For 6 crystals of space group R-3m we calculated the density of states near the Fermi level, Fermi velocity and formation energy with r2SCAN in GPAW 26.7.0. The values are set out in the following table. The mean atomic mass column comes from the formula alone and involves no calculation.

```
crystal  DOS within 0.2 eV of the Fermi level (states/eV per atom)  mean Fermi velocity (×10⁵ m/s)  formation energy (eV/atom)  mean atomic mass (u)
In2TeSe                                                       0.48                           7.860                     -0.4544                109.05
HfTaSi2                                                       0.51                           4.842                     -0.3465                103.90
WMo3                                                          0.52                           7.928                     -0.0003                117.92
HfNbSi2                                                       0.54                           4.186                     -0.4241                 81.89
HfVSi2                                                        0.78                           2.827                     -0.3305                 71.40
NbAg                                                          0.83                           6.099                      0.3061                100.39
```

At the top of the range for formation energy is NbAg, with 0.3061 eV/atom. At the bottom is In2TeSe, with -0.4544 eV/atom. Crystals whose formation energy is higher mostly show a higher density of states near the Fermi level as well. This does not hold for every pair. HfTaSi2 has the higher formation energy (-0.3465 eV/atom against -0.4241 eV/atom for HfNbSi2), yet its density of states near the Fermi level is lower: 0.51 states/eV per atom against 0.54 states/eV per atom. Splitting the table, the 3 crystals that contain silicon give a mean formation energy of -0.3670 eV/atom and the others -0.0495 eV/atom. Where a single element is exchanged for its heavier group neighbour, the formation energy goes up at some steps and down at others (HfVSi2 -0.3305 eV/atom, HfNbSi2 -0.4241 eV/atom, HfTaSi2 -0.3465 eV/atom).